Volume per atom and density for a set of crystals that contain nitrogen

For 9 crystals that contain nitrogen, the volume per atom and density were calculated with PET-OMAD-S, using UPET, and are given in the following table. Unlike the other columns, the mean atomic mass is obtained from the formula and not from calculation.

| crystal | volume per atom (Å³) | mean atomic mass (u) | density (g/cm³) |
|---|---|---|---|
| Al7BN8 (P3m1) | 9.934 | 19.5 | 3.3 |
| Al5InN6 (P-3m1) | 8.992 | 27.8 | 5.1 |
| Sc2Al3Ga2N7 (Cm) | 9.524 | 29.2 | 5.1 |
| YScAlN3 (P2/c) | 11.286 | 33.8 | 5.0 |
| Ti2InN (P6_3/mmc) | 14.008 | 56.1 | 6.7 |
| Ga4As2PN (I-4) | 18.575 | 59.2 | 5.3 |
| AlWN2 (P3m1) | 11.024 | 59.7 | 9.0 |
| Pb2HN (R-3m) | 17.185 | 107.4 | 10.4 |
| Hf2HgN2 (P4mm) | 18.487 | 117.1 | 10.5 |

The mean atomic mass and the volume per atom tend to rise together across the table. An exception is AlWN2 compared with Ti2InN. Although AlWN2 has the higher mean atomic mass, 59.7 u against 56.1 u, its volume per atom of 11.024 Å³ is smaller than the 14.008 Å³ of Ti2InN. Of all crystals listed, Ga4As2PN has the largest volume per atom (18.575 Å³) and Al5InN6 the smallest (8.992 Å³). Although the mean atomic mass of Ga4As2PN (59.2 u) is close to that of AlWN2 (59.7 u), their volume per atom differs markedly: 18.575 Å³ against 11.024 Å³. The mean volume per atom is 10.152 Å³ over the 5 crystals that contain aluminium and 17.064 Å³ over the remaining ones.